### Crystals that contain scandium: longitudinal speed of sound and elastic constant C12

This covers 10 crystals that contain scandium. For each one the table gives longitudinal speed of sound and elastic constant C12, calculated with PBEsol in VASP.

```
crystal              longitudinal speed of sound (km/s)  C12 (GPa)
ScPt2 (cubic Laves)                               4.807        157
Sc3AlN4 (Pm-3m)                                  10.197        117
MgScAg2 (Heusler)                                 4.424         72
ScInCu2O4 (P-3m1)                                 5.955         75
Y2ScGaN4 (R-3m)                                   7.154        132
ScTlSe2 (R-3m)                                    3.613         25
ScInBi2O6 (R-3)                                   4.697         88
Sc2AlInN4 (P3m1)                                  6.968        129
Cs2ScAgCl6 (P4/mmm)                               3.312         19
ScRu (CsCl type)                                  5.548        106
```

Crystals with a higher longitudinal speed of sound mostly have a higher elastic constant C12 as well. It's a tendency, not a rule. It doesn't hold for every pair. Sc3AlN4 has a longitudinal speed of sound of 10.197 km/s and ScPt2 one of 4.807 km/s. Still, the elastic constant C12 of Sc3AlN4 (117 GPa) is lower than that of ScPt2 (157 GPa). I split the table. The 3 crystals that contain nitrogen average 8.106 km/s in longitudinal speed of sound. The remaining ones average 4.622 km/s.